Here you will find calculated values of the density of states near the Fermi level, formation energy and mean nearest-neighbour distance for 13 crystals that contain lutetium. The calculations were done with LDA in GPAW 26.7.0. The column with the mean atomic mass is derived from the formula of each crystal rather than calculated.

| crystal | mean atomic mass (u) | DOS within 0.2 eV of the Fermi level (states/eV per atom) | formation energy (eV/atom) | mean nearest-neighbour distance (Å) |
|---|---|---|---|---|
| RbLuCd6 (C2/m) | 116.9 | 0.49 | 0.0505 | 2.89 |
| LuZrHf2 (Pmm2) | 155.8 | 0.75 | 0.0215 | 3.10 |
| LuHgSn (half-Heusler) | 164.8 | 0.60 | -0.3313 | 2.90 |
| LuZnSn (half-Heusler) | 119.7 | 0.48 | -0.3689 | 2.74 |
| LuCu4Pt (F-43m) | 104.0 | 0.60 | -0.4191 | 2.54 |
| LuIn3 (Cu3Au type) | 129.9 | 0.42 | -0.4208 | 3.15 |
| LuAl2 (cubic Laves) | 76.3 | 0.62 | -0.5051 | 2.84 |
| LuNiPtSi2 (I4mm) | 97.0 | 0.40 | -0.8434 | 2.43 |
| LuH2 (fluorite) | 59.0 | 0.19 | -0.8497 | 2.13 |
| LuInPd2 (Heusler) | 125.7 | 0.45 | -0.8617 | 2.83 |
| LuRu2Si2 (I4/mmm) | 86.7 | 0.51 | -0.8620 | 2.49 |
| LuNbSe4 (P-6m2) | 97.3 | 1.04 | -0.9267 | 2.66 |
| LuTaN2 (P6_3/mmc) | 96.0 | 0.03 | -1.9310 | 2.22 |

Of all crystals in the table, LuIn3 has the largest mean nearest-neighbour distance (3.15 Å) and LuH2 the smallest (2.13 Å). In most cases, a crystal whose mean nearest-neighbour distance is larger also has a mean atomic mass that is higher, although there are exceptions. Not every pair follows the trend. LuAl2, whose mean nearest-neighbour distance is larger than that of LuCu4Pt (2.84 Å versus 2.54 Å), has a mean atomic mass of 76.3 u, which is lower than the 104.0 u found for LuCu4Pt. The same kind of exception appears for RbLuCd6 and LuInPd2. Although RbLuCd6 has the larger mean nearest-neighbour distance, with 2.89 Å against 2.83 Å, the mean atomic mass of RbLuCd6 is lower, at 116.9 u compared with 125.7 u for LuInPd2. The mean nearest-neighbour distance hardly separates LuAl2 (2.84 Å) from LuInPd2 (2.83 Å), whereas the mean atomic mass does: 76.3 u for LuAl2 and 125.7 u for LuInPd2.